Mean nearest-neighbour distance and density of crystals of space group C2/m that contain boron

The rows hold 10 crystals of space group C2/m that contain boron. Their mean nearest-neighbour distance and density are calculated values, obtained with SevenNet-0 in SevenNet. Unlike the other values, mean atomic mass is taken directly from the formula.

| crystal | mean nearest-neighbour distance (Å) | density (g/cm³) | mean atomic mass (u) |
|---|---|---|---|
| Ta8Nb2B5 | 2.26 | 12.5 | 112 |
| GaBSb2 | 2.62 | 6.6 | 81 |
| Cr2WB3 | 2.00 | 9.6 | 53 |
| AlBAs2 | 2.09 | 4.4 | 47 |
| Mn4AlGaB4 | 2.00 | 6.4 | 36 |
| VCrB2 | 1.98 | 5.9 | 31 |
| Sc6BN7 | 2.07 | 4.2 | 27 |
| ScBN2 | 1.64 | 3.7 | 21 |
| Mg2MnB6 | 1.91 | 3.7 | 19 |
| ScB2N3 | 1.57 | 3.3 | 18 |

Mean atomic mass and mean nearest-neighbour distance go together, as a rule. A higher mean atomic mass mostly comes with a larger mean nearest-neighbour distance. Cr2WB3 breaks the tendency. With 53 u, its mean atomic mass is higher than the 27 u of Sc6BN7. Its mean nearest-neighbour distance of 2.00 Å is smaller than the 2.07 Å of Sc6BN7. At the top for mean nearest-neighbour distance stands GaBSb2, with 2.62 Å. At the bottom stands ScB2N3, with 1.57 Å.